## Calculated bulk modulus and minimum optical phonon frequency for crystals of three elements

This page collects the calculated bulk modulus and minimum optical phonon frequency of 15 crystals of three elements, obtained with SevenNet-0 in SevenNet.

```
crystal    structure  bulk modulus (GPa)  min. optical phonon at Γ (cm⁻¹)
Nb6CN2         P-31m                 256                           117.58
WSiC2             Cm                 254                            73.53
Cr3GaN         Pm-3m                 224                            61.09
FeNi9Pt2        Cmmm                 210                            59.29
TiVSi4          F222                 168                           147.77
VFeNi6          Cmmm                 164                           112.61
Zn2SiO4         Cmmm                 161                            80.84
Nb2CuRu         Cmmm                 159                            18.72
Co3Pt4Sn4       P3m1                 142                            19.76
Al2CoCu       P4/mmm                 127                            97.07
Fe3Co3S8        R-3m                 124                          -123.54
CdGeSe2       P4/mmm                  58                          -130.49
LaAl2Pb2       P-3m1                  43                            46.37
GePb4C3           Cm                  42                            15.62
ScInSe2          R3m                  37                            41.05
```

At 256 GPa, the bulk modulus of Nb6CN2 is the highest in the table. At 37 GPa, that of ScInSe2 is the lowest. A higher bulk modulus tends to go with a higher minimum optical phonon frequency. One exception is FeNi9Pt2 compared with Al2CoCu: a higher bulk modulus (210 GPa against 127 GPa), but a lower minimum optical phonon frequency (59.29 cm⁻¹ against 97.07 cm⁻¹).

In this table a negative frequency denotes an imaginary mode. Its presence means the structure is unstable as given.